# Formation energy and minimum direct gap of crystals of space group I-4

The table below collects the formation energy and minimum direct gap for 18 crystals of space group I-4, computed with PBE in VASP 6.6.1. Keep in mind that the mean atomic mass is not an output of the calculations, because the formula fixes it.

```
crystal     mean atomic mass (u)  formation energy (eV/atom)  minimum direct gap (eV)
CaLa4ZnSe8                    92                      −1.750                     1.00
Ag2GePbSe4                   101                      −0.242                     1.02
AlNO4                         17                      −1.018                     6.20
LaScNb2O8                     41                      −3.089                     3.50
ZrTiSn2O8                     42                      −2.334                     2.41
LiGeBO4                       22                      −2.109                     4.87
In2CdSe4                      94                      −0.579                     0.96
YPS4                          41                      −0.888                     1.97
Cu2HgSiS4                     61                      −0.368                     0.65
MgZnCd2S4                     55                      −0.867                     1.76
AlAgSi2N4                     31                      −0.749                     2.54
BPS4                          28                      −0.271                     2.58
Si9C                          26                       0.058                     1.13
SrZrTiPbO6                    53                      −2.812                     2.59
HfSi5N8                       31                      −0.982                     3.36
CaLa4HgSe8                   102                      −1.719                     0.44
CaLa4CdSe8                    96                      −1.785                     1.29
GaCu2BS4                      42                      −0.454                     1.62
```

As a rough rule in this table, a larger minimum direct gap goes along with a lower mean atomic mass, with some exceptions. One exception is SrZrTiPbO6 against Si9C: SrZrTiPbO6 has the larger minimum direct gap (2.59 eV against 1.13 eV), yet its mean atomic mass is higher, 53 u against 26 u.